Density and lattice parameter a of crystals of space group P4_2/mnm that contain oxygen, calculated values

I calculated the density and lattice parameter a of 6 crystals of space group P4_2/mnm that contain oxygen with HSE06 in the unnamed plane-wave code. The results are in the table. The mean atomic masses are taken from the formulas and were not calculated.

```
crystal  mean atomic mass (u)  density (g/cm³)  a (Å)
TiO2                       27            4.293   4.58
VO2                        28            4.722   4.53
ZrO2                       41            5.349   4.85
NbO2                       42            5.957   4.94
V2WO6                      42            6.655   4.61
TaO2                       71           10.102   4.96
```

On the whole, the lattice parameter a is larger where the mean atomic mass is higher. Not every pair follows the tendency. VO2 has a higher mean atomic mass than TiO2 (28 u against 27 u), yet its lattice parameter a of 4.53 Å is smaller than the 4.58 Å of TiO2. The lattice parameter a increases step by step along VO2 4.53 Å, NbO2 4.94 Å, TaO2 4.96 Å, where only one element moves down a group. TaO2 has the largest lattice parameter a in the table (4.96 Å). The smallest lattice parameter a belongs to VO2 (4.53 Å).